The effective electron mass and mean nearest-neighbour distance of single layers that contain sulfur

The effective electron mass and mean nearest-neighbour distance of 11 single layers that contain sulfur were computed with GFN1-xTB. Tblite was used for all runs, and the table shows the results.

| crystal | electron mass (mₑ) | mean nearest-neighbour distance (Å) |
|---|---|---|
| Zr2Se3S | 1.46 | 2.61 |
| Zr2SeS3 | 1.57 | 2.56 |
| WMo3Se6S2 | 0.57 | 2.49 |
| Mo3Se2S4 | 0.56 | 2.48 |
| Mo2SeS3 | 0.55 | 2.47 |
| MoS2 | 0.53 | 2.46 |
| WMo3Se2S6 | 0.54 | 2.45 |
| W3MoSe2S6 | 0.48 | 2.44 |
| WMo3S8 | 0.52 | 2.43 |
| W3SeS5 | 0.41 | 2.43 |
| W3MoS8 | 0.46 | 2.42 |

Of all crystals in the table, Zr2SeS3 has the largest effective electron mass and W3SeS5 the smallest. As a tendency, the mean nearest-neighbour distance is larger in crystals whose effective electron mass is larger. Zr2SeS3 and Zr2Se3S go against this. Zr2SeS3 has a larger effective electron mass (1.57 mₑ against 1.46 mₑ), yet its mean nearest-neighbour distance is smaller (2.56 Å against 2.61 Å). The 8 crystals that contain molybdenum have a mean effective electron mass of 0.53 mₑ. The others have a mean of 1.15 mₑ.